I calculated the formation energy and mean nearest-neighbour distance of 7 crystals of three elements with SevenNet-0 in SevenNet, and the results are in the table below. The mean atomic mass column does not come from the calculations but from the chemical formula.

| crystal | structure | formation energy (eV/atom) | mean nearest-neighbour distance (Å) | mean atomic mass (u) |
|---|---|---|---|---|
| Zr4C3N | Pm-3m | -1.109 | 2.35 | 51.9 |
| Zr4MoN5 | Immm | -1.355 | 2.26 | 53.1 |
| LuInO3 | R-3 | -2.636 | 2.17 | 67.6 |
| ScTi3N4 | Pm-3m | -1.821 | 2.16 | 30.6 |
| MnCdS2 | R3m | -0.594 | 2.46 | 57.9 |
| Al4As3P | P3m1 | -0.525 | 2.44 | 45.5 |
| Co2NiSi6 | Immm | -0.456 | 2.32 | 38.3 |

As a rule, a higher formation energy goes with a larger mean nearest-neighbour distance in this table, with some exceptions. Co2NiSi6 and MnCdS2 go against this. The formation energy of Co2NiSi6 is higher (-0.456 eV/atom against -0.594 eV/atom), but its mean nearest-neighbour distance is smaller than that of MnCdS2 (2.32 Å against 2.46 Å).